In this section we turn to 8 crystals that contain zinc, whose densities were calculated with PBE using VASP and are set out in the table below. The mean atomic mass in the table is not a result of the calculations but follows directly from the chemical formula.

<table>
<tr><th>crystal</th><th>mean atomic mass (u)</th><th>density (g/cm³)</th></tr>
<tr><td>ZnIn2 (cubic Laves)</td><td>98.34</td><td>6.0</td></tr>
<tr><td>ZnO3 (Cu3Au type)</td><td>28.34</td><td>4.8</td></tr>
<tr><td>ZnH2 (F-43m)</td><td>22.47</td><td>4.7</td></tr>
<tr><td>CdZnS2 (R3m)</td><td>60.48</td><td>4.3</td></tr>
<tr><td>Zn4SeO3 (P4/mmm)</td><td>48.56</td><td>4.1</td></tr>
<tr><td>MgZn2TeS2 (P-4m2)</td><td>57.80</td><td>3.8</td></tr>
<tr><td>ZnCl4 (Im-3m)</td><td>41.44</td><td>3.0</td></tr>
<tr><td>Li3Zn2 (Cmmm)</td><td>30.32</td><td>2.9</td></tr>
</table>

As far as this set of crystals is concerned, the mean atomic mass gives no clear indication of the density. The densities range from 2.9 g/cm³ for Li3Zn2 up to 6.0 g/cm³ for ZnIn2.